### Crystals of space group R-3m: mean nearest-neighbour distance, minimum direct gap and density

Listed below are 13 crystals of space group R-3m together with their mean nearest-neighbour distance, minimum direct gap and density. The values come from PBEsol calculations performed in VASP 6.6.1. Of the quantities listed, the mean atomic mass is the one determined by the formula and not by the calculations.

```
crystal     mean nearest-neighbour distance (Å)  mean atomic mass (u)  minimum direct gap (eV)  density (g/cm³)
KNaI2                                      3.30                 78.97                    3.683              3.5
Mg2Sc3GaO8                                 2.02                 27.23                    3.652              3.9
Sr4Se3S                                    3.06                 77.43                    2.597              4.4
BaHgF4                                     2.45                 68.99                    2.379              6.8
CsKH2                                      2.92                 43.51                    2.362              2.8
LaMgPO                                     2.43                 52.55                    2.097              4.5
ScAuO2                                     2.05                 68.48                    1.819              8.4
ScIn3Cd2O8                                 2.16                 53.02                    1.498              6.4
TaAgN2                                     2.22                 79.21                    1.393             10.7
YbPbSe2                                    2.95                134.55                    1.138              8.4
K5CuSb2                                    3.14                 62.82                    0.992              3.0
SrP2C                                      2.00                 40.39                    0.791              2.2
InCo3PbS2                                  2.30                 80.42                    0.186              8.6
```

A higher mean atomic mass usually goes with a higher density in this table. KNaI2 and ScIn3Cd2O8 run counter to this tendency. KNaI2 has the higher mean atomic mass of the two, 78.97 u against 53.02 u, but a lower density, 3.5 g/cm³ against 6.4 g/cm³. That KNaI2 is less dense than ScIn3Cd2O8 while having heavier atoms is explained by the room those atoms take up. The volume per atom is 37.655 Å³ for KNaI2 and 13.711 Å³ for ScIn3Cd2O8, and density is the ratio of mean atomic mass to volume per atom. With mean atomic masses of 78.97 u and 80.42 u, KNaI2 and InCo3PbS2 are nearly alike in this respect, but their densities, 3.5 g/cm³ and 8.6 g/cm³, are clearly apart. The densities range from 2.2 g/cm³ for SrP2C to 10.7 g/cm³ for TaAgN2. Whether all of these crystals can actually be made is not shown by such calculations, and some are known only on paper.